# Table of minimum direct gap, electron affinity and ionisation energy for films with (001) faces

Here are 10 films with (001) faces. The columns show minimum direct gap, electron affinity and ionisation energy. These are calculated values. The method is PBEsol, and the program is SIESTA. These calculations used fixed structures. They had been relaxed earlier with PBE.

| crystal | crystal structure | film | minimum direct gap (eV) | electron affinity (eV) | ionisation energy (eV) |
|---|---|---|---|---|---|
| Li2CO3(001) | C2/c | 8.7 Å | 5.3 | 1.0 | 6.155 |
| MgSiO3(001) | Pnma | 9.7 Å | 3.3 | 3.4 | 6.705 |
| MgWO4(001) | P2/c | 7.5 Å | 2.8 | 4.0 | 6.706 |
| ZrHfO4(001) | P2_1 | 5.3 Å | 2.8 | 1.0 | 3.785 |
| CsGaS2(001) | C2/c | 8.3 Å | 2.7 | 2.3 | 4.972 |
| SrS(001) | – | 12 Å, Sr at the surface | 2.5 | 1.6 | 4.156 |
| Ge(001) | P4_32_12 | 5.4 Å, H-capped | 2.0 | 3.3 | 5.130 |
| NaSb(001) | P2_1/c | 5.6 Å | 1.2 | 2.2 | 3.395 |
| In2MoO6(001) | P4_2/mnm | 19.3 Å | 0.9 | 3.7 | 4.520 |
| SrLaI4(001) | C2/c | 12.4 Å | 0.4 | 2.3 | 2.691 |

The minimum direct gap tends to follow the ionisation energy. Crystals whose ionisation energy is higher mostly have a minimum direct gap that is larger. An exception is Ge(001) compared with ZrHfO4(001). Its ionisation energy is higher: 5.130 eV versus 3.785 eV. Its minimum direct gap is smaller: 2.0 eV versus 2.8 eV.